Crystals of space group P3m1 that contain nitrogen compared by mean nearest-neighbour distance and density

I ran PET-OMat-S calculations in UPET for 16 crystals of space group P3m1 that contain nitrogen, and the table collects the resulting mean nearest-neighbour distance and density. Unlike the other values, the mean atomic mass comes straight from the chemical formula.

| crystal | mean nearest-neighbour distance (Å) | mean atomic mass (u) | density (g/cm³) |
|---|---|---|---|
| In8Sb3As4N | 2.64 | 99.8 | 5.45 |
| Ga2In4Sb5N | 2.61 | 101.8 | 5.46 |
| Ga8Sb3As4N | 2.45 | 77.3 | 5.22 |
| Al8Sb3As4N | 2.43 | 55.9 | 3.85 |
| Zr2Hf2CN3 | 2.28 | 74.2 | 10.11 |
| YScBN3 | 2.15 | 31.1 | 4.92 |
| Ti2Nb3VN6 | 2.15 | 42.5 | 6.93 |
| AlGa3As2N2 | 2.12 | 51.8 | 5.08 |
| Ga6AsP2N3 | 2.11 | 49.8 | 5.02 |
| Al5GaAs3N3 | 2.10 | 39.3 | 4.00 |
| Al3Ga3As2N4 | 2.02 | 41.3 | 4.73 |
| HfCrN2 | 2.01 | 64.6 | 8.41 |
| YAl2GaN4 | 1.96 | 33.6 | 4.39 |
| ScAl3N4 | 1.93 | 22.7 | 3.26 |
| Sc3BN4 | 1.91 | 25.2 | 3.29 |
| Sc2GaBN4 | 1.85 | 28.3 | 3.93 |

Of all the crystals in the table, In8Sb3As4N has the largest mean nearest-neighbour distance, 2.64 Å. The smallest mean nearest-neighbour distance, 1.85 Å, belongs to Sc2GaBN4. The mean nearest-neighbour distance and the mean atomic mass largely move in step: the larger the one, the higher the other, as a rule. The tendency does not hold for YScBN3 compared with HfCrN2. Although the mean nearest-neighbour distance of YScBN3 is larger (2.15 Å against 2.01 Å), its mean atomic mass, 31.1 u, is lower than the 64.6 u of HfCrN2. Consider Al8Sb3As4N 2.43 Å, Ga8Sb3As4N 2.45 Å, In8Sb3As4N 2.64 Å. Each step swaps one element for the next one down its group, and each step brings a rise in mean nearest-neighbour distance.